### Outward shift of the neighbours and defect formation energy across hafnium vacancies in crystals that contain oxygen

Here we turn to 18 hafnium vacancies in crystals that contain oxygen. Their outward shift of the neighbours and defect formation energy, as calculated with MACE-MPA-0 in MACE, are listed in the table that follows.

```
crystal     crystal structure                                      defect  mean outward shift of neighbours (Å)  defect formation energy (eV)
ZrHfO4                  P-4m2                Hf vacancy, cell of 23 atoms                                  0.40                        15.883
HfO2                 P4_2/nmc                Hf vacancy, cell of 23 atoms                                  0.34                        16.273
ZrHf2NbO8                Amm2                Hf vacancy, cell of 23 atoms                                  0.33                        10.643
HfGeO4                 I4_1/a                Hf vacancy, cell of 23 atoms                                  0.32                        15.975
ZrHf3O8                 I-42m  Hf vacancy (site 1 of 2), cell of 23 atoms                                  0.29                        15.918
MgHfO3                    R3c                Hf vacancy, cell of 39 atoms                                  0.26                        15.838
ZrHf2TiO8               P-42m                Hf vacancy, cell of 23 atoms                                  0.26                        15.986
Hf2N2O                 I4/mmm                Hf vacancy, cell of 24 atoms                                  0.22                         9.203
HfSO                    P2_13                Hf vacancy, cell of 23 atoms                                  0.21                         8.798
ScHfTaO6               P4_2nm                Hf vacancy, cell of 35 atoms                                  0.20                        16.134
HfTiO4                  I-4m2                Hf vacancy, cell of 29 atoms                                  0.17                        15.850
Zr2HfSiO8                Cmmm                Hf vacancy, cell of 47 atoms                                  0.15                        14.195
Hf2SiGeO8               I-4m2  Hf vacancy (site 2 of 2), cell of 47 atoms                                  0.15                        18.063
HfSnO4                 P2_1/m                Hf vacancy, cell of 23 atoms                                  0.14                        16.358
Hf2CO                    R-3m                Hf vacancy, cell of 27 atoms                                  0.11                         2.478
Hf2GeSnO8                Cmm2  Hf vacancy (site 2 of 2), cell of 23 atoms                                  0.11                        15.986
Ba3ZrHf2O9             P4/mmm                Hf vacancy, cell of 29 atoms                                  0.08                        16.129
Hf3GeO8                 P-4m2  Hf vacancy (site 1 of 2), cell of 23 atoms                                  0.05                        17.079
```

Comparing the defect formation energy with the outward shift of the neighbours, we find no clear pattern connecting the two for these crystals. With 15.883 eV and 15.850 eV, the Hf vacancy in ZrHfO4 and the Hf vacancy in HfTiO4 hardly differ in defect formation energy, and yet the outward shift of the neighbours of the Hf vacancy in ZrHfO4, 0.40 Å, is clearly distinct from that of the Hf vacancy in HfTiO4, 0.17 Å. Here the defects are neutral, and any atoms added or removed are exchanged with the pure elements when computing their energies.